The outward shift of the neighbours and maximum shift of a host atom in this table rest on calculations with Stillinger-Weber in LAMMPS 22 Jul 2025 and cover 20 point defects in crystals that contain cadmium.

```
crystal,crystal structure,defect,mean outward shift of neighbours (Å),max. shift of a host atom (Å)
CdSe,zinc blende,"Cd vacancy, cell of 31 atoms",0.00,0.000
Cd3HgTe4,Pm,"Cd-on-Hg antisite, cell of 32 atoms",0.01,0.007
ZnCd6Se3S4,R3m,"Cd vacancy (site 4 of 6), cell of 41 atoms",0.01,0.015
Cd6SeS5,P3m1,"Cd vacancy (site 4 of 6), cell of 35 atoms",0.01,0.017
Cd6TeS5,P3m1,"Cd vacancy (site 3 of 6), cell of 35 atoms",0.04,0.043
Cd3Se2S,Cm,"Se vacancy (site 3 of 4), cell of 35 atoms",-0.03,0.052
Cd4SeS3,P3m1,"Se vacancy, cell of 31 atoms",-0.04,0.057
Cd5Te2SeS2,R3m,"Se-on-S antisite (site 1 of 2), cell of 30 atoms",0.06,0.065
CdHg2Te3,P3m1,"Cd-on-Te antisite (next to 4 Hg), cell of 24 atoms",-0.06,0.073
ZnCdSeS,P3m1,"Zn vacancy, −1.5% biaxial strain in the (0001) plane, cell of 35 atoms",0.05,0.095
ZnCd3Se2S2,R3m,"Zn-on-Cd antisite (site 1 of 3), cell of 32 atoms",-0.11,0.123
Cd2Hg2TeSe3,Pm,"Hg vacancy (next to 3 Se and 1 Te), cell of 31 atoms",-0.02,0.128
Cd6Te2Se3S,P3m1,"Te vacancy (site 1 of 2), cell of 35 atoms",-0.13,0.171
ZnCdHgS3,P3m1,"Hg-on-Zn antisite, +2% biaxial strain in the (0001) plane, cell of 24 atoms",0.14,0.195
Zn4CdTeS4,R3m,"Te-on-S antisite (site 4 of 4), cell of 30 atoms",0.19,0.212
ZnCd5Te5S,P3m1,"Cd vacancy (site 4 of 5), cell of 35 atoms",0.18,0.244
Zn2Cd3TeS4,I-4m2,"Zn vacancy, cell of 29 atoms",-0.30,0.423
Cd3Hg2Se2S3,R3m,"Hg-on-Se antisite (next to 4 Hg), cell of 40 atoms",0.31,0.481
Zn3Cd2SeS4,R3m,"Cd vacancy (site 2 of 2), cell of 29 atoms",-0.45,0.495
CdZnS2,R3m,"Zn vacancy, cell of 27 atoms",-0.19,0.701
```

No crystal here exceeds the Hg-on-Se antisite in Cd3Hg2Se2S3 in outward shift of the neighbours (0.31 Å), and none falls below the Cd vacancy in Zn3Cd2SeS4 (-0.45 Å). Knowing the maximum shift of a host atom of a crystal here says little about its outward shift of the neighbours.